Table of elastic constant C11, formation energy and elastic constant C44 for crystals of three elements

The table lists the elastic constant C11, formation energy and elastic constant C44 of 6 crystals of three elements, calculated with PET-OMat-S+D3(BJ) in UPET 0.3.1.

```json
[
  {"crystal": "GaInSe3 (R3m)", "C11 (GPa)": 88.37, "formation energy (eV/atom)": -0.523, "C44 (GPa)": 9.8},
  {"crystal": "InPS4 (I-4)", "C11 (GPa)": 36.34, "formation energy (eV/atom)": -0.482, "C44 (GPa)": 21.8},
  {"crystal": "CaReH9 (P6_3/mmc)", "C11 (GPa)": 79.50, "formation energy (eV/atom)": -0.276, "C44 (GPa)": 5.9},
  {"crystal": "Mg2PI (R3m)", "C11 (GPa)": 64.05, "formation energy (eV/atom)": -0.680, "C44 (GPa)": 4.2},
  {"crystal": "LiInC (half-Heusler)", "C11 (GPa)": 218.54, "formation energy (eV/atom)": 0.347, "C44 (GPa)": 55.8},
  {"crystal": "Cd5TeSe4 (I-4m2)", "C11 (GPa)": 71.55, "formation energy (eV/atom)": -0.505, "C44 (GPa)": 19.6}
]
```

Crystals with a higher elastic constant C44 tend to have a higher formation energy as well, though not without exception. Compare Cd5TeSe4 with CaReH9: the elastic constant C44 is higher for Cd5TeSe4 (19.6 GPa) than for CaReH9 (5.9 GPa), while the formation energy of Cd5TeSe4 (-0.505 eV/atom) is lower than that of CaReH9 (-0.276 eV/atom). This is an exception to the tendency. No crystal in the table has a formation energy above that of LiInC, which is 0.347 eV/atom, and none has one below that of Mg2PI, which is -0.680 eV/atom.